**A table of mean nearest-neighbour distance, formation energy and minimum direct gap for crystals that contain germanium**

For this table we took 11 crystals that contain germanium and ran r2SCAN calculations in VASP to get their mean nearest-neighbour distance, formation energy and minimum direct gap. The mean atomic mass column came from the formulas, not from the calculations.

<table>
<tr><th>crystal</th><th>structure</th><th>mean nearest-neighbour distance (Å)</th><th>formation energy (eV/atom)</th><th>minimum direct gap (eV)</th><th>mean atomic mass (u)</th></tr>
<tr><td>Si3Ge2Sn</td><td>Imm2</td><td>2.4345</td><td>0.083</td><td>0.29</td><td>58</td></tr>
<tr><td>Si5GeP8</td><td>Cc</td><td>2.2352</td><td>-0.007</td><td>0.79</td><td>33</td></tr>
<tr><td>Ge3Sn2Te4Se</td><td>R3m</td><td>2.8677</td><td>-0.145</td><td>0.70</td><td>104</td></tr>
<tr><td>Zn2SiGeP4</td><td>Pc</td><td>2.2839</td><td>-0.335</td><td>1.64</td><td>44</td></tr>
<tr><td>CsKGe2Br6</td><td>Pm</td><td>2.7006</td><td>-1.310</td><td>3.57</td><td>80</td></tr>
<tr><td>Rb2GePbO4</td><td>C2</td><td>2.1200</td><td>-1.628</td><td>3.08</td><td>64</td></tr>
<tr><td>HfTiGe2O6</td><td>Fm-3m</td><td>2.1131</td><td>-2.236</td><td>2.07</td><td>47</td></tr>
<tr><td>Tl6SiGeF14</td><td>Cmmm</td><td>2.1436</td><td>-2.516</td><td>3.92</td><td>72</td></tr>
<tr><td>Mg4GeSnO8</td><td>P2/m</td><td>1.9770</td><td>-2.521</td><td>3.93</td><td>30</td></tr>
<tr><td>Si3GeO8</td><td>P312</td><td>1.6232</td><td>-2.712</td><td>5.39</td><td>24</td></tr>
<tr><td>Sr2TiGeO6</td><td>Fm-3m</td><td>2.0714</td><td>-3.023</td><td>3.16</td><td>39</td></tr>
</table>

Si3GeO8 stood out with the largest minimum direct gap of the set, 5.39 eV, and Si3Ge2Sn with the smallest minimum direct gap, 0.29 eV. As a tendency rather than a strict rule, the crystals with the larger minimum direct gaps had the lower formation energies. An exception we marked was CsKGe2Br6. Its minimum direct gap of 3.57 eV was larger than the 2.07 eV of HfTiGe2O6, but its formation energy of -1.310 eV/atom came out higher than the -2.236 eV/atom of HfTiGe2O6. The 5 crystals that contain oxygen had a mean minimum direct gap of 3.53 eV, compared with 1.82 eV for the others.